Listed are 15 crystals that contain germanium and their mean nearest-neighbour distance and density. The calculations used PBEsol and were carried out in GPAW 26.7.0. Unlike the other columns, the mean atomic mass needs no calculation. The formula fixes it.

| crystal | mean nearest-neighbour distance (Å) | mean atomic mass (u) | density (g/cm³) |
|---|---|---|---|
| Ge2Sn (P3m1) | 2.552 | 88.0 | 5.476 |
| W2Mo2Si5Ge3 (Pm) | 2.601 | 76.5 | 9.114 |
| InGeB (P6_3/mmc) | 2.444 | 66.1 | 5.999 |
| GeSn3 (Cc) | 2.662 | 107.2 | 6.274 |
| HfW2GeO10 (Pmm2) | 1.849 | 55.6 | 7.360 |
| Au2Ge (cubic Laves) | 2.895 | 155.5 | 13.352 |
| Pd3PtGe4 (Cmc2_1) | 2.484 | 100.6 | 10.505 |
| Ge7C (C2/m) | 2.180 | 65.1 | 5.442 |
| Li2GePbTe4 (I-4) | 2.706 | 100.5 | 4.905 |
| SiGe5N8 (I-4) | 1.815 | 35.9 | 5.364 |
| Mo2SiGe3 (Amm2) | 2.639 | 73.0 | 8.384 |
| Li4InAgGe2 (R-3m) | 2.680 | 49.5 | 5.215 |
| Ge6O (P-31m) | 2.297 | 64.5 | 6.338 |
| Ge2Sn4Te3Se3 (P2/m) | 2.971 | 103.3 | 6.373 |
| GeBi2Te2Se2 (Imm2) | 2.776 | 129.1 | 7.152 |

- Ge2Sn4Te3Se3 has the largest mean nearest-neighbour distance in the table, 2.971 Å. The smallest mean nearest-neighbour distance belongs to SiGe5N8, at 1.815 Å.
- Crystals with a higher mean atomic mass tend to have a larger mean nearest-neighbour distance as well.
- Pd3PtGe4 and Li4InAgGe2 go against this. Although Pd3PtGe4 has the higher mean atomic mass of the two (100.6 u and 49.5 u), its mean nearest-neighbour distance of 2.484 Å is smaller than the 2.680 Å of Li4InAgGe2.

These results say nothing about whether each crystal can actually be made. Some are known only from calculations.